Computed band gap and effective electron mass for a set of crystals that contain oxygen

With Quantum ESPRESSO, the band gap and effective electron mass were computed at the PBEsol level for 12 crystals that contain oxygen, which are collected in the following table. Prior to these calculations, all structures were relaxed with PBE.

| crystal | band gap (eV) | electron mass (mₑ) |
|---|---|---|
| AlIn3O6 (R3) | 1.53 | 0.19 |
| AlInO3 (R3c) | 2.20 | 0.27 |
| Al3InO6 (R3) | 3.41 | 0.34 |
| Li2CdSiO4 (C222_1) | 2.78 | 0.47 |
| SiGe3O8 (C2) | 3.59 | 0.52 |
| SiGeO4 (Cc) | 4.11 | 0.57 |
| SrTiO3 (P4mm) | 1.83 | 0.59 |
| LiIO4 (I4_1/a) | 2.04 | 0.64 |
| BaSrZrTiO6 (Pmm2) | 2.39 | 0.65 |
| LiTa2AuO6 (R3) | 1.41 | 0.84 |
| LaScO3 (P3m1) | 3.44 | 1.01 |
| K2ZrB2O6 (R-3m) | 3.46 | 1.05 |

When the crystals are ordered by band gap, the values of the effective electron mass show no clear trend. The average effective electron mass differs between the 3 crystals that contain indium (0.27 mₑ) and the rest of the table (0.70 mₑ).